### Crystals of four elements, density, mean nearest-neighbour distance and band gap

The numbers in this table are calculated, not measured: density, mean nearest-neighbour distance and band gap for 14 crystals of four elements, from BLYP+D3 runs in SIESTA 5.4.2. Mean atomic mass is worked out from the formula, not computed in the runs.

```
crystal,structure,density (g/cm³),mean atomic mass (u),mean nearest-neighbour distance (Å),band gap (eV)
Cu2ZnSnSe4,I-4,5.53,78.38,2.453,0.0
ZnPbTeSe,Pmm2,6.67,119.79,2.755,0.0
Zn3CdTeS3,R3m,4.65,66.54,2.425,0.2
Cs2Rb2Br2O,I4/mmm,3.46,87.51,3.025,0.2
Mg2Zn3Cd2O7,R3m,5.00,41.54,2.027,0.2
AlInCu2Se4,I-4,5.17,73.10,2.454,0.4
ZnCdTeSe,Pmm2,5.48,96.09,2.599,0.5
Al2GaPN2,Cm,3.62,30.45,2.007,0.6
Al2GaSb2P,Cm,4.03,66.36,2.519,0.8
Cs3Sn2PbI9,P-3m1,4.42,132.36,3.394,0.8
AlInCu2S4,I-4,4.05,49.64,2.330,0.9
Cs3SnPb2I9,P-3m1,4.57,138.26,3.407,1.1
Al2GaAs2P,Cm,3.64,50.75,2.438,1.5
Rb2Mg2I3Br3,P-6m2,3.72,84.00,3.046,3.2
```

Of all crystals in the table, Cs3SnPb2I9 has the largest mean nearest-neighbour distance (3.407 Å) and Al2GaPN2 the smallest mean nearest-neighbour distance (2.007 Å). There is a general tendency for a larger mean nearest-neighbour distance to come with a higher mean atomic mass. Not every pair follows it. For Al2GaSb2P the mean nearest-neighbour distance is 2.519 Å and for Cu2ZnSnSe4 it is 2.453 Å, but the mean atomic mass of Al2GaSb2P (66.36 u) is lower than that of Cu2ZnSnSe4 (78.38 u).